Listed in the table are the density of states at the Fermi level and Fermi velocity of 8 crystals of two elements, computed with PBEsol using the FLEUR MaX-R8.1 code. The structures themselves come from an earlier relaxation with LDA, not from the method used for the properties. Do not mistake the mean atomic mass for a computed property, because it comes straight from the formula of each crystal.

```
crystal,mean atomic mass (u),DOS at the Fermi level (states/eV per atom),mean Fermi velocity (×10⁵ m/s)
AgAu (WC type),152.42,0.30,12.296
AgPd (WC type),107.15,0.45,7.038
AgSe (C2/c),93.42,0.42,6.325
VC (rock salt),31.48,0.53,4.920
VO (rock salt),33.47,1.08,4.748
VN (rock salt),32.47,0.82,4.737
VB (rock salt),30.88,0.26,4.464
VSi (rock salt),39.51,0.95,3.731
```

AgAu stands out with the highest Fermi velocity in the table (12.296 ×10⁵ m/s), while the lowest Fermi velocity belongs to VSi (3.731 ×10⁵ m/s). The mean atomic mass follows the Fermi velocity fairly well here. In most pairs of crystals, the one with the higher Fermi velocity also has the higher mean atomic mass. One exception is worth pointing out: VC has a higher Fermi velocity than VSi (4.920 ×10⁵ m/s against 3.731 ×10⁵ m/s), but its mean atomic mass is lower, 31.48 u compared with 39.51 u. The 5 crystals that contain vanadium have a mean Fermi velocity of 4.520 ×10⁵ m/s, while the rest average 8.553 ×10⁵ m/s.